The table below covers 18 crystals that contain germanium and gives the band gap and formation energy of each. PBEsol calculations in ABINIT supply every value.

<table>
<tr><th>crystal</th><th>band gap (eV)</th><th>formation energy (eV/atom)</th></tr>
<tr><td>Li4GeO4 (P-1)</td><td>4.0</td><td>-2.017</td></tr>
<tr><td>LiGeNO (Pca2_1)</td><td>3.5</td><td>-1.270</td></tr>
<tr><td>NaTlGeF6 (F-43m)</td><td>5.2</td><td>-2.449</td></tr>
<tr><td>TiPd3Si3Ge (Pm)</td><td>0.0</td><td>-0.520</td></tr>
<tr><td>GeO2 (Ima2)</td><td>3.6</td><td>-1.630</td></tr>
<tr><td>SiGeO4 (Pnc2)</td><td>3.4</td><td>-2.210</td></tr>
<tr><td>Zn2Ge (antifluorite)</td><td>0.0</td><td>0.095</td></tr>
<tr><td>Ge5C (P3m1)</td><td>0.0</td><td>0.430</td></tr>
<tr><td>Si4GeC5 (I-4)</td><td>1.4</td><td>-0.150</td></tr>
<tr><td>GeSnTeS (P4/mmm)</td><td>0.0</td><td>-0.193</td></tr>
<tr><td>GeSnTe2 (C2)</td><td>0.0</td><td>-0.179</td></tr>
<tr><td>Si4Ge3Sn5 (P3m1)</td><td>0.0</td><td>0.134</td></tr>
<tr><td>GeSb2Te2Se2 (R-3m)</td><td>0.0</td><td>-0.018</td></tr>
<tr><td>HfSi3Ge2C2 (P3m1)</td><td>0.0</td><td>0.112</td></tr>
<tr><td>WGeTe8 (P422)</td><td>0.0</td><td>0.120</td></tr>
<tr><td>Li2MgGeO4 (C2/m)</td><td>3.5</td><td>-2.192</td></tr>
<tr><td>WGeC2 (P3m1)</td><td>0.0</td><td>0.547</td></tr>
<tr><td>Ge3Sn5C4 (P3m1)</td><td>0.0</td><td>0.598</td></tr>
</table>

Ge3Sn5C4 has the highest formation energy in the table, at 0.598 eV/atom, and NaTlGeF6 has the lowest, at -2.449 eV/atom. In most cases, a crystal whose band gap is larger has a lower formation energy. Compare GeO2 with SiGeO4: GeO2 has a larger band gap (3.6 eV against 3.4 eV), and still its formation energy is higher (-1.630 eV/atom against -2.210 eV/atom). The 5 crystals that contain oxygen have a mean formation energy of -1.864 eV/atom. The others average -0.113 eV/atom.

As a rule, PBEsol underestimates band gaps compared with measurements.